Computed density and transverse speed of sound across crystals that contain gallium

Calculated density and transverse speed of sound are given for 10 crystals that contain gallium, using r2SCAN+rVV10 as implemented in the unnamed plane-wave code.

```
crystal             density (g/cm³)  transverse speed of sound (km/s)
YGaInN3 (P3m1)                7.208                             3.187
YGa2N3 (P-3m1)                6.781                             3.670
GaInCu2Se4 (I-42m)            5.713                             2.168
AlGa5N6 (P3m1)                5.705                             4.515
GaCuSe2 (P-4m2)               5.623                             2.365
GaInAs2 (P-4m2)               5.504                             2.558
Sc3GaN4 (Pmmm)                4.977                             5.471
GaAlSb2 (P-4m2)               4.898                             2.610
ScAlGa2O6 (P-6m2)             4.869                             3.477
GaAlAs2 (P-4m2)               4.524                             3.188
```

Across these crystals, transverse speed of sound does not follow density in any evident way. Among the 4 crystals that contain nitrogen, the mean density is 6.168 g/cm³. For all others it is 5.188 g/cm³. Across the set, density spans 4.524 g/cm³ (GaAlAs2) to 7.208 g/cm³ (YGaInN3). The density barely separates AlGa5N6 (5.705 g/cm³) from GaCuSe2 (5.623 g/cm³), whereas the transverse speed of sound does (4.515 km/s versus 2.365 km/s).

These results do not establish that every crystal listed can be made, and some are known only from calculations.